### Table of band gap and density for crystals that contain zinc

Ran 14 crystals that contain zinc in VASP with PBEsol. The table lists the resulting band gap and density.

\begin{tabular}{lrr}
\hline
crystal & band gap (eV) & density (g/cm³) \\
\hline
Mg5ZnSeS5 (P2) & 2.9 & 2.62 \\
Zn2Cd2TeSeS2 (Pm) & 0.1 & 5.24 \\
Zn4HgSeS4 (R3m) & 0.9 & 5.29 \\
Zn2Cd3Te2S3 (Cm) & 0.6 & 5.31 \\
Zn2InCuSe4 (I-42m) & 0.3 & 5.58 \\
ZnIn2SnSb4 (I-42m) & 0.0 & 5.69 \\
Sr2ZnMoO6 (Fm-3m) & 2.0 & 5.80 \\
ZnAg2SiO4 (Pc) & 0.6 & 6.06 \\
ZnHgTeSe (Pmm2) & 0.0 & 6.93 \\
ZnAgN (P6\_3/mmc) & 0.0 & 7.86 \\
Zn4Cd3Ag (Im-3m) & 0.0 & 8.65 \\
ZnHg5BiAsP2 (Amm2) & 0.0 & 9.49 \\
TaZn2Ru (Heusler) & 0.0 & 12.16 \\
Zn3AlPd2Pt2 (Fmm2) & 0.0 & 12.32 \\
\hline
\end{tabular}

Where the band gap is larger, the density is mostly lower. Sr2ZnMoO6 is an exception with respect to Zn2Cd2TeSeS2. Its band gap is larger (2.0 eV against 0.1 eV), but its density is higher (5.80 g/cm³ against 5.24 g/cm³).

Average density: 4.62 g/cm³ over the 4 crystals that contain sulfur, 8.05 g/cm³ over all others. For density, Zn3AlPd2Pt2 is at the top with 12.32 g/cm³ and Mg5ZnSeS5 at the bottom with 2.62 g/cm³.